Outward shift of the neighbours, maximum shift of a host atom and gap between filled and empty levels for a set of point defects in crystals that contain sulfur

Data: outward shift of the neighbours, maximum shift of a host atom and gap between filled and empty levels of 10 point defects in crystals that contain sulfur, each value calculated in VASP with PBE.

```json
[
  {"crystal": "Cd5Te4S", "crystal structure": "R3m", "defect": "Cd vacancy (site 4 of 5), cell of 29 atoms", "mean outward shift of neighbours (Å)": -0.263, "max. shift of a host atom (Å)": 0.3, "gap between filled and empty levels (eV)": 0.000},
  {"crystal": "Cd4TeSe2S", "crystal structure": "P3m1", "defect": "Cd vacancy (next to 3 Se and 1 Te), cell of 31 atoms", "mean outward shift of neighbours (Å)": -0.190, "max. shift of a host atom (Å)": 0.3, "gap between filled and empty levels (eV)": 0.000},
  {"crystal": "Zn2BeTeS2", "crystal structure": "Imm2", "defect": "Te vacancy, cell of 29 atoms", "mean outward shift of neighbours (Å)": -0.130, "max. shift of a host atom (Å)": 0.7, "gap between filled and empty levels (eV)": 1.846},
  {"crystal": "MgHgS2", "crystal structure": "R3m", "defect": "S vacancy (next to 1 Hg and 3 Mg), cell of 27 atoms", "mean outward shift of neighbours (Å)": -0.128, "max. shift of a host atom (Å)": 1.4, "gap between filled and empty levels (eV)": 1.111},
  {"crystal": "Cd2HgSeS2", "crystal structure": "P3m1", "defect": "S vacancy (next to 4 Cd), cell of 23 atoms", "mean outward shift of neighbours (Å)": -0.108, "max. shift of a host atom (Å)": 0.7, "gap between filled and empty levels (eV)": 0.540},
  {"crystal": "Mg3ZnS4", "crystal structure": "Pm-3m", "defect": "S vacancy (next to 6 Mg), cell of 31 atoms", "mean outward shift of neighbours (Å)": 0.020, "max. shift of a host atom (Å)": 0.0, "gap between filled and empty levels (eV)": 0.000},
  {"crystal": "BaS2", "crystal structure": "C2/c", "defect": "Ba vacancy, cell of 23 atoms", "mean outward shift of neighbours (Å)": 0.056, "max. shift of a host atom (Å)": 0.2, "gap between filled and empty levels (eV)": 0.000},
  {"crystal": "ZnHgSeS", "crystal structure": "R3m", "defect": "Se-on-S antisite, cell of 28 atoms", "mean outward shift of neighbours (Å)": 0.087, "max. shift of a host atom (Å)": 0.1, "gap between filled and empty levels (eV)": 0.129},
  {"crystal": "Cd3TeSeS", "crystal structure": "P3m1", "defect": "Se-on-S antisite (site 2 of 2), cell of 36 atoms", "mean outward shift of neighbours (Å)": 0.088, "max. shift of a host atom (Å)": 0.1, "gap between filled and empty levels (eV)": 0.000},
  {"crystal": "MgPb2Se2S", "crystal structure": "P-3m1", "defect": "Pb-on-Mg antisite, cell of 24 atoms", "mean outward shift of neighbours (Å)": 0.165, "max. shift of a host atom (Å)": 0.2, "gap between filled and empty levels (eV)": 0.337}
]
```

Crystals with a larger maximum shift of a host atom mostly have a larger gap between filled and empty levels as well. Compare the Cd vacancy in Cd5Te4S with the Se-on-S antisite in ZnHgSeS: the maximum shift of a host atom is 0.3 Å and 0.1 Å, so the Cd vacancy in Cd5Te4S has the larger maximum shift of a host atom. The gap between filled and empty levels of the Cd vacancy in Cd5Te4S (0.000 eV) is nevertheless smaller than that of the Se-on-S antisite in ZnHgSeS (0.129 eV). Of the crystals in the table, 3 contain mercury. Their mean maximum shift of a host atom is 0.7 Å, against 0.3 Å for the remaining ones.